For 17 films with (10-11) faces, I give the surface energy, electron affinity, band gap and ionisation energy below. These are calculated values, obtained with PBE as implemented in Quantum ESPRESSO 7.5.

| crystal | crystal structure | film | surface energy (J/m²) | electron affinity (eV) | band gap (eV) | ionisation energy (eV) |
|---|---|---|---|---|---|---|
| GeO2(10-11) | P3_221 | 10.5 Å | 1.2 | 6.622 | 0.98 | 7.60 |
| LiNbO3(10-11) | R-3 | 13.0 Å | 0.6 | 3.701 | 3.70 | 7.40 |
| AlGaO3(10-11) | R-3 | 16.3 Å | 1.7 | 4.503 | 2.54 | 7.04 |
| Ga2O3(10-11) | R-3c | 4.2 Å | 1.1 | 4.804 | 2.23 | 7.04 |
| ZnSnO3(10-11) | R-3 | 8.8 Å | 1.4 | 5.611 | 1.22 | 6.83 |
| In2S3(10-11) | R-3c | 11.0 Å | 0.2 | 5.316 | 1.08 | 6.39 |
| In2O3(10-11) | R-3c | 4.6 Å | 1.0 | 4.807 | 1.06 | 5.87 |
| Sc2O3(10-11) | R-3c | 8.9 Å | 1.6 | 2.171 | 3.55 | 5.72 |
| LaI3(10-11) | P6_3/m | 8.0 Å | 0.2 | 3.258 | 2.35 | 5.61 |
| MgSiO3(10-11) | R-3 | 8.0 Å | 1.6 | 2.357 | 3.13 | 5.49 |
| Li6TeO6(10-11) | R-3 | 10.0 Å | 0.5 | 2.268 | 2.72 | 4.99 |
| Sb(10-11) | R-3m | 3.6 Å | 0.2 | 4.609 | 0.25 | 4.86 |
| CaZn2As2(10-11) | P-3m1 | 9.7 Å | 0.7 | 3.889 | 0.78 | 4.67 |
| Li2SnN2(10-11) | P-3m1 | 5.1 Å | 0.7 | 2.698 | 1.13 | 3.83 |
| Li3Bi(10-11) | P6_3/mmc | 11.2 Å | 0.6 | 2.670 | 0.59 | 3.26 |
| Li2HfN2(10-11) | P-3m1 | 5.0 Å | 1.3 | 1.239 | 1.46 | 2.70 |
| Rb2O(10-11) | R-3m | 7.3 Å | 0.2 | 1.466 | 0.37 | 1.84 |

I see a tendency for a higher ionisation energy to go with a larger electron affinity. It is not without exceptions. I note an exception in LiNbO3(10-11) and In2O3(10-11). The ionisation energy is 7.40 eV for LiNbO3(10-11) and 5.87 eV for In2O3(10-11), and the electron affinity is 3.701 eV and 4.807 eV, so the electron affinity of LiNbO3(10-11) is smaller. Likewise, Sc2O3(10-11) and CaZn2As2(10-11) do not follow the pattern. The higher ionisation energy belongs to Sc2O3(10-11) (5.72 eV vs. 4.67 eV for CaZn2As2(10-11)), while the electron affinity of Sc2O3(10-11), 2.171 eV, is smaller than that of CaZn2As2(10-11), 3.889 eV.